Crystals that contain sulfur: computed transverse speed of sound, minimum optical phonon frequency, elastic constant C12 and minimum direct gap

Using VASP with PBEsol, the transverse speed of sound, minimum optical phonon frequency, elastic constant C12 and minimum direct gap were calculated for 12 crystals that contain sulfur, and the table below gives the values.

```
crystal     structure  transverse speed of sound (km/s)  min. optical phonon at Γ (cm⁻¹)  C12 (GPa)  minimum direct gap (eV)
Cs2MgS2O6        R-3m                               2.3                            80.49         37                     4.82
SrMgS2           R-3m                               3.3                           137.53         42                     3.06
Be5SeS4         I-4m2                               4.7                           115.17         29                     2.80
Be2CdS3         I-4m2                               3.3                            85.52         34                     2.60
KGaS2           I-42d                               1.9                            65.96         29                     2.58
CsKS           P4/nmm                               1.5                            44.60          7                     2.35
Zn4Se3S         P-4m2                               2.4                            53.69         34                     1.38
Zn3TeS2         I-4m2                               2.4                            57.27         32                     1.12
Be2Cd3Se4S      I-4m2                               2.1                            23.88         35                     0.96
HfCu2HgS4       I-42m                               1.6                            39.74         72                     0.78
MgHgS2           P3m1                               1.8                            44.99         52                     0.74
CoSbS           P2_13                               3.5                           113.04         58                     0.70
```

On the whole, a higher minimum optical phonon frequency goes with a higher transverse speed of sound in this table. Compared with Zn4Se3S, KGaS2 has the higher minimum optical phonon frequency (65.96 cm⁻¹ against 53.69 cm⁻¹). Even so, its transverse speed of sound is lower: 1.9 km/s against 2.4 km/s. A mean transverse speed of sound of 3.4 km/s is found for the 3 crystals that contain beryllium, compared with 2.3 km/s for the others. Of all the entries, Be5SeS4 reaches the highest transverse speed of sound and CsKS the lowest transverse speed of sound, at 4.7 km/s and 1.5 km/s respectively.